**Exercise: comparing maximum shift of a host atom and outward shift of the neighbours across aluminium vacancies**

Let us work through a set of 8 aluminium vacancies. Their maximum shift of a host atom and outward shift of the neighbours were calculated with LAMMPS at the EAM level and are listed below.

```
crystal   crystal structure                                                 defect  max. shift of a host atom (Å)  mean outward shift of neighbours (Å)
Al3CoNi2               Cmmm   Al vacancy (next to 2 Co and 6 Ni), cell of 23 atoms                          0.086                                 -0.07
Al2Cu                  Pmmm  Al vacancy (next to 10 Al and 2 Cu), cell of 35 atoms                          0.079                                 -0.04
AlAg3            Cu3Au type                           Al vacancy, cell of 31 atoms                          0.040                                 -0.04
AlCo              CsCl type                           Al vacancy, cell of 31 atoms                          0.038                                 -0.04
Al3Ag                  C2/m   Al vacancy (next to 4 Ag and 8 Al), cell of 35 atoms                          0.076                                 -0.06
Al3Ni                  Cmmm   Al vacancy (next to 8 Al and 4 Ni), cell of 47 atoms                          1.332                                 -0.13
AlAg                 P4/mmm   Al vacancy (next to 4 Ag and 8 Al), cell of 23 atoms                          0.099                                 -0.06
TiAl                WC type                           Al vacancy, cell of 35 atoms                          0.027                                 -0.01
```

If we sort by outward shift of the neighbours, the Al vacancy in TiAl comes out on top with -0.01 Å and the Al vacancy in Al3Ni ends up last with -0.13 Å. Comparing the columns, crystals with a larger maximum shift of a host atom mostly have a smaller outward shift of the neighbours. Compare the Al vacancy in Al2Cu and the Al vacancy in Al3Ag. The Al vacancy in Al2Cu has the larger maximum shift of a host atom, 0.079 Å against 0.076 Å. But its outward shift of the neighbours, -0.04 Å, is larger than the -0.06 Å of the Al vacancy in Al3Ag.